# Shear modulus, transverse speed of sound and Poisson's ratio across crystals that contain carbon

The table lists the shear modulus, transverse speed of sound and Poisson's ratio of 11 crystals that contain carbon, calculated with SevenNet-l3i5 in SevenNet.

| crystal | shear modulus (GPa) | transverse speed of sound (km/s) | Poisson's ratio |
|---|---|---|---|
| Si3Pb4C (P3m1) | 11.8 | 1.330 | 0.383 |
| AlInFe6C2 (Fm-3m) | 70.3 | 3.055 | 0.365 |
| NbVCN (P3m1) | 102.1 | 3.840 | 0.357 |
| Zr2TaSi9C12 (P31m) | 76.9 | 4.154 | 0.320 |
| PtSi5SnC5 (P3m1) | 74.0 | 3.626 | 0.319 |
| Nb2Al3C4 (P6_3/mmc) | 91.8 | 4.244 | 0.312 |
| TaNb2Si9C12 (P31m) | 89.9 | 4.394 | 0.298 |
| Hf4Ti4C5 (C2/m) | 79.5 | 3.006 | 0.293 |
| Si7C (Pmm2) | 47.1 | 4.387 | 0.285 |
| Si4GeC5 (R3m) | 123.7 | 5.742 | 0.247 |
| Ti6TaWC8 (P2/m) | 161.0 | 4.642 | 0.242 |

The Poisson's ratio and the transverse speed of sound largely move in opposite directions. Zr2TaSi9C12 and Hf4Ti4C5 go against this tendency: Zr2TaSi9C12 has the higher Poisson's ratio (0.320 against 0.293), yet its transverse speed of sound is higher (4.154 km/s against 3.006 km/s). Of all entries, Si4GeC5 reaches the highest transverse speed of sound (5.742 km/s), while Si3Pb4C stays at the lowest (1.330 km/s).